# Table of net spin moment per atom and density of states near the Fermi level for films that contain antimony

For each of 7 films that contain antimony, the table shows the net spin moment per atom and density of states near the Fermi level. These figures were computed with LDA, using FLEUR MaX-R8.1. Relaxation of the structures was done earlier, using PBEsol.

| crystal | crystal structure | film | net moment per atom (μB) | DOS within 0.2 eV of the Fermi level (states/eV per atom) |
|---|---|---|---|---|
| HoSb(110) | rock salt | 4.3 Å | 1.92 | 9.09 |
| Mn3BiSb2(10-10) | – | 10 Å, Bi at the surface | 1.43 | 0.94 |
| MnSb(10-10) | – | 10 Å, Sb at the surface | 1.41 | 0.99 |
| CrPtSbAs(10-10) | – | 7 Å, As at the surface | 0.77 | 0.56 |
| CrPtSb2(10-10) | – | 7 Å, Sb at the surface | 0.77 | 0.53 |
| CrPtBiSb(10-10) | – | 7 Å, Bi at the surface | 0.76 | 0.56 |
| CrPtSbP(10-10) | – | 7 Å, P at the surface | 0.74 | 0.65 |

Crystals with a higher density of states near the Fermi level tend to have a larger net spin moment per atom as well. Compare CrPtSbP(10-10) with CrPtSb2(10-10). With 0.65 states/eV per atom against 0.53 states/eV per atom, CrPtSbP(10-10) has the higher density of states near the Fermi level. Its net spin moment per atom, however, is smaller, at 0.74 μB against 0.77 μB.